### A table of substitution energy, distance to the site's neighbours and change in volume per atom for point defects in crystals that contain magnesium

This table gives calculated substitution energy, distance to the site's neighbours and change in volume per atom for 8 point defects in crystals that contain magnesium. The calculations used MACE-MPA-0 and were run in MACE.

| crystal | crystal structure | defect | substitution energy (eV) | mean distance to neighbours (Å) | change in volume (%) |
|---|---|---|---|---|---|
| Mg7Ti | P-6m2 | Li-doped, cell of 24 atoms | 0.098 | 3.1331 | -0.4 |
| MgCu4Sn | F-43m | Li-doped, cell of 24 atoms | -0.065 | 2.9591 | -0.7 |
| Mg2Zn3Te5 | R3m | In-doped, cell of 30 atoms | 0.633 | 2.8763 | 0.8 |
| MgCo2S4 | spinel | I-doped, cell of 28 atoms | 1.151 | 2.6038 | 2.2 |
| Mg2ZnS3 | Immm | Cu-doped, cell of 30 atoms | 1.297 | 2.5905 | 0.8 |
| MgZn2S3 | R3m | In-doped, cell of 48 atoms | 0.607 | 2.5021 | 0.6 |
| LaMg2TaO6 | R-3 | Sr-doped, cell of 40 atoms | 1.721 | 2.4829 | 0.2 |
| MgSiN2 | Pna2_1 | Ga-doped, cell of 32 atoms | 3.145 | 1.9285 | 1.7 |

As a rule, a larger distance to the site's neighbours comes with a lower substitution energy here, with some exceptions. The tendency does not hold for I-doped MgCo2S4 and In-doped MgZn2S3. With 2.6038 Å, I-doped MgCo2S4 has a larger distance to the site's neighbours than In-doped MgZn2S3 (2.5021 Å), while its substitution energy, 1.151 eV, is higher than that of In-doped MgZn2S3 (0.607 eV).

These energies are for neutral defects, taking the pure elements as the source and sink of atoms.